Crystals that contain tantalum: elastic constant C13 and transverse speed of sound

This table lists the elastic constant C13 and transverse speed of sound of 18 crystals that contain tantalum, as calculated with SevenNet-l3i5 in SevenNet 0.13.0.

```
crystal              C13 (GPa)  transverse speed of sound (km/s)
Ta2NbN3 (R32)           151.14                              3.93
NaTaAs2 (R-3m)           34.13                              1.54
LiTaNbAgO6 (R3)          54.84                              2.28
TaCo2Ir (P4/mmm)        191.78                              2.12
Ta2MnFe (P4/mmm)        194.81                              1.53
ScTaS2 (P-3m1)           86.90                              3.09
BaTaAsO2 (P4/mmm)        35.99                              2.90
TaW2N3 (P-3m1)           92.29                              2.14
HfTiTaN3 (P3m1)         228.29                              2.71
Ta2MoN3 (P-6m2)         148.15                              3.12
Ta2Al3C4 (P6_3/mmc)     123.63                              2.82
Sr3LiTaO6 (R-3c)         44.12                              2.90
BaSrTa2O6 (P4/mmm)       99.85                              2.89
Ta2GeC (P3m1)           127.76                              1.49
TaMoC2 (P-6m2)          140.85                              3.68
TaPbNO2 (P4/mmm)        107.09                              3.10
BaTaNO2 (P4/mmm)         89.77                              3.65
Sr2TaAlO6 (P4/mcc)      114.37                              3.81
```

Across the table, knowing the transverse speed of sound of a crystal says little about its elastic constant C13. The highest transverse speed of sound in the table belongs to Ta2NbN3 (3.93 km/s), the lowest to Ta2GeC (1.49 km/s).